Table below has 9 crystals that contain vanadium. Columns: net spin moment per atom and density of states near the Fermi level. All values calculated with LDA in GPAW 26.7.0 with local orbitals. Geometry came from an earlier relaxation with rev-vdW-DF2, not with the method used here.

| crystal | structure | net moment per atom (μB) | DOS within 0.2 eV of the Fermi level (states/eV per atom) |
|---|---|---|---|
| V2Ge2Te5 | P-3m1 | 0.453 | 0.877 |
| VGe2SbTe5 | P3m1 | 0.226 | 0.455 |
| HfVTe2S2 | P2/m | 0.187 | 0.662 |
| VSnSe2S2 | P3m1 | 0.173 | 0.435 |
| HfVSe2S2 | P3m1 | 0.172 | 0.371 |
| VPtSnSe6 | P3m1 | 0.136 | 0.390 |
| HfVPtSe6 | P3m1 | 0.130 | 0.372 |
| TiVPtSe6 | P3m1 | 0.122 | 0.425 |
| VSn2S6 | P-3m1 | 0.114 | 0.334 |

Where the density of states near the Fermi level is higher, the net spin moment per atom is mostly larger as well. Not all pairs follow. For TiVPtSe6, density of states near the Fermi level is 0.425 states/eV per atom and net spin moment per atom is 0.122 μB. For HfVSe2S2, density of states near the Fermi level is 0.371 states/eV per atom and net spin moment per atom is 0.172 μB. So the higher density of states near the Fermi level comes with the smaller net spin moment per atom here. 3 crystals contain tellurium. Their mean net spin moment per atom is 0.289 μB. The others average 0.141 μB.